Calculated band gaps for crystals that contain oxygen

Here are 9 crystals that contain oxygen with their band gaps. The values come from HSE06@PBE calculations run in GPAW 26.7.0. These runs start from structures that PBE had already relaxed. Mean atomic mass comes from the formula alone, not from the calculations.

```
crystal              mean atomic mass (u)  band gap (eV)
ZnSnO2 (R3m)                           54           1.37
SrSn2PbO6 (I-42m)                      63           2.42
HfMoO5 (Pmn2_1)                        51           2.44
Cs3Ta2NbO9 (P-3m1)                     67           3.35
SrLi2Nb2O7 (I4/mmm)                    33           3.49
K2NbSbO6 (Fm-3m)                       39           3.88
Li2SbOF5 (P3_1)                        27           4.48
LiCNO (R3m)                            12           6.19
LiSiNO (Pca2_1)                        16           6.86
```

The largest band gap belongs to LiSiNO (6.86 eV), the smallest to ZnSnO2 (1.37 eV). As a rule, though with exceptions, the mean atomic mass is lower where the band gap is larger. Compare Cs3Ta2NbO9 and ZnSnO2: Cs3Ta2NbO9 has a band gap of 3.35 eV and ZnSnO2 one of 1.37 eV, so Cs3Ta2NbO9 has the larger band gap. Its mean atomic mass is higher, though: 67 u for Cs3Ta2NbO9, 54 u for ZnSnO2. The 4 crystals that contain lithium have a mean band gap of 5.26 eV, the others one of 2.69 eV.